Calculations with PBEsol in Quantum ESPRESSO 7.5 gave density, mean nearest-neighbour distance and density of states near the Fermi level for 13 crystals of space group P6_3/mmc that contain silver, as tabulated below. The mean atomic mass column is derived from the formula and was not calculated.

| crystal | density (g/cm³) | mean nearest-neighbour distance (Å) | mean atomic mass (u) | DOS within 0.2 eV of the Fermi level (states/eV per atom) |
|---|---|---|---|---|
| Ag | 10.73 | 2.86 | 107.9 | 0.274 |
| AgSiB | 5.92 | 2.26 | 48.9 | 0.149 |
| NiAgO2 | 7.41 | 1.97 | 49.6 | 0.609 |
| InAg2 | 9.94 | 2.77 | 110.2 | 0.228 |
| Ag3As | 9.08 | 2.64 | 99.6 | 0.229 |
| AgAu2 | 16.20 | 2.71 | 167.3 | 0.254 |
| Ag3Sn | 10.18 | 2.91 | 110.6 | 0.260 |
| AgPbB | 9.63 | 2.56 | 108.6 | 0.221 |
| AgBC | 7.23 | 1.99 | 43.6 | 0.146 |
| AgB | 7.98 | 2.02 | 59.3 | 0.244 |
| CdAg3 | 10.48 | 2.88 | 109.0 | 0.226 |
| AgGeB | 7.19 | 2.32 | 63.8 | 0.149 |
| Ti3Ag | 6.31 | 2.81 | 62.9 | 1.614 |

Of all entries, Ag3Sn shows the largest mean nearest-neighbour distance and NiAgO2 the smallest: 2.91 Å against 1.97 Å. In most pairs of crystals, the one with the higher mean atomic mass also has the larger mean nearest-neighbour distance. AgPbB and Ti3Ag do not fit this pattern. Mean atomic mass is higher for AgPbB (108.6 u against 62.9 u), while its mean nearest-neighbour distance is smaller (2.56 Å against 2.81 Å). A similar mean atomic mass does not mean a similar mean nearest-neighbour distance: AgGeB and Ti3Ag have 63.8 u and 62.9 u, but 2.32 Å and 2.81 Å.